Ionisation energy, band gap and electron affinity of films with (010) faces

This table gathers calculated values of the ionisation energy, band gap and electron affinity for 7 films with (010) faces. All of them come from r2SCAN calculations run in the unnamed plane-wave code. A prior relaxation with PBE provided the crystal structures on which these calculations are based.

```
crystal,crystal structure,film,ionisation energy (eV),band gap (eV),electron affinity (eV)
Cd2HgTe2Se(010),Imm2,9.2 Å,5.49,1.27,4.2
Ga3InN4(010),Cm,5.0 Å,5.62,1.09,4.5
Ge2BiSbTe5(010),Cm,6.2 Å,4.70,0.94,3.8
GeSn(010),P2_1/m,"6.6 Å, H-capped",4.79,1.07,3.7
K2NaAlAs2(010),Ibam,15.1 Å,2.04,1.15,0.9
TaAlN2O(010),Cc,6.1 Å,5.16,1.71,3.5
Al2AsP(010),Cm,7.9 Å,5.84,1.60,4.2
```

The two properties tend to move together: where the ionisation energy is higher, the electron affinity is usually larger too. The comparison between TaAlN2O(010) and Ge2BiSbTe5(010) departs from this pattern, since TaAlN2O(010) has the higher ionisation energy, 5.16 eV against 4.70 eV, while its electron affinity is smaller, 3.5 eV against 3.8 eV. The highest ionisation energy in this set belongs to Al2AsP(010) (5.84 eV), and the lowest ionisation energy belongs to K2NaAlAs2(010) (2.04 eV).